This table contains 8 films that contain oxygen. Their electron affinity and surface energy were computed in the unnamed code with r2SCAN.

| crystal | crystal structure | film | electron affinity (eV) | surface energy (J/m²) |
|---|---|---|---|---|
| SnO2(101) | rutile | 13.3 Å | 6.195 | 1.744 |
| SrSnO3(001) | Pnma | 8.6 Å | 4.358 | 1.405 |
| GaHO2(010) | Pnma | 5.9 Å | 4.028 | 1.197 |
| Mg2ZnCdO4(11-20) | P3m1 | 6.7 Å | 3.747 | 1.153 |
| ThZrTiO6(010) | Cm | 5.8 Å | 2.598 | 1.115 |
| Li3AlGa2O6(010) | Cm | 4.6 Å | 3.559 | 0.998 |
| AmRbO2F2(11-20) | R-3m | 4.2 Å | 3.234 | 0.265 |
| RbReO4(001) | I4_1/a | 9.7 Å | 3.089 | 0.182 |

The electron affinity ranges from 2.598 eV for ThZrTiO6(010) to 6.195 eV for SnO2(101). Where the surface energy is higher, the electron affinity is mostly larger too. One exception is given by ThZrTiO6(010), whose surface energy (1.115 J/m²) is higher than that of AmRbO2F2(11-20) (0.265 J/m²) while its electron affinity (2.598 eV) is smaller than that of AmRbO2F2(11-20) (3.234 eV).